Calculated mean nearest-neighbour distance and density for crystals that contain silver

We calculated mean nearest-neighbour distance and density for 14 crystals that contain silver. The method was PET-MAD-S 1.6+D3(BJ), and the program was UPET. The mean atomic mass comes directly from the formula, not from the calculations.

| crystal | mean nearest-neighbour distance (Å) | mean atomic mass (u) | density (g/cm³) |
|---|---|---|---|
| V2AgHO6 (R3) | 1.692 | 31 | 4.8 |
| K2AlAgCl6 (Fm-3m) | 2.598 | 43 | 2.8 |
| K2InAgCl6 (Fm-3m) | 2.748 | 51 | 3.1 |
| LiIn2AgS4 (I-4) | 2.446 | 59 | 4.2 |
| CaAgP (P-62m) | 2.742 | 60 | 5.1 |
| LiAg2BrCl2 (P3m1) | 2.690 | 62 | 5.0 |
| Cs2AgSbCl6 (Fm-3m) | 2.874 | 71 | 3.9 |
| AgBr (rock salt) | 2.874 | 94 | 6.6 |
| Cs2InAgBr6 (Fm-3m) | 2.939 | 97 | 4.9 |
| Cs2AgSbBr6 (Fm-3m) | 3.012 | 97 | 4.7 |
| BaAgTeF (P4/nmm) | 2.773 | 98 | 6.6 |
| MgAg2SnTe4 (Aem2) | 2.760 | 109 | 5.5 |
| Cs2AgSbI6 (Fm-3m) | 3.203 | 126 | 5.0 |
| Ba2AgSb (Heusler) | 3.578 | 126 | 5.9 |

Of all entries, Ba2AgSb has the largest mean nearest-neighbour distance (3.578 Å). V2AgHO6 has the smallest (1.692 Å). The mean nearest-neighbour distance and the mean atomic mass tend to rise together. The tendency does not hold for Cs2AgSbCl6 and MgAg2SnTe4. Cs2AgSbCl6 has a larger mean nearest-neighbour distance (2.874 Å vs. 2.760 Å). Its mean atomic mass is nonetheless lower (71 u vs. 109 u).